Mean nearest-neighbour distance and surface energy of films with (10-10) faces

For 8 films with (10-10) faces, we calculated the mean nearest-neighbour distance and surface energy with PET-OMat-S, using UPET 0.3.1, and collect the results here.

<table>
<tr><th>crystal</th><th>crystal structure</th><th>film</th><th>mean nearest-neighbour distance (Å)</th><th>surface energy (J/m²)</th></tr>
<tr><td>SrAs(10-10)</td><td>P-62m</td><td>14.3 Å</td><td>2.84</td><td>0.69</td></tr>
<tr><td>MgSiP2(10-10)</td><td>R-3m</td><td>7.1 Å</td><td>2.39</td><td>0.83</td></tr>
<tr><td>InN(10-10)</td><td>wurtzite</td><td>12.4 Å</td><td>2.14</td><td>1.19</td></tr>
<tr><td>LiC6(10-10)</td><td>P6/mmm</td><td>11.2 Å</td><td>1.52</td><td>3.78</td></tr>
<tr><td>Ta2GaC(10-10)</td><td>P6_3/mmc</td><td>5.4 Å</td><td>2.28</td><td>2.48</td></tr>
<tr><td>Zn5Au(10-10)</td><td>P-62m</td><td>12.4 Å</td><td>2.66</td><td>0.75</td></tr>
<tr><td>Co2Rh(10-10)</td><td>CdI2 type</td><td>4.5 Å</td><td>2.37</td><td>2.28</td></tr>
<tr><td>AlSb(10-10)</td><td>wurtzite</td><td>11.3 Å</td><td>2.66</td><td>0.48</td></tr>
</table>

The highest surface energy in the table belongs to LiC6(10-10) (3.78 J/m²), the lowest to AlSb(10-10) (0.48 J/m²). As the surface energy rises, the mean nearest-neighbour distance mostly drops, though not in every case. SrAs(10-10) runs against this trend: its surface energy is higher than that of AlSb(10-10) (0.69 J/m² against 0.48 J/m²), yet its mean nearest-neighbour distance, at 2.84 Å, is larger than the 2.66 Å of AlSb(10-10).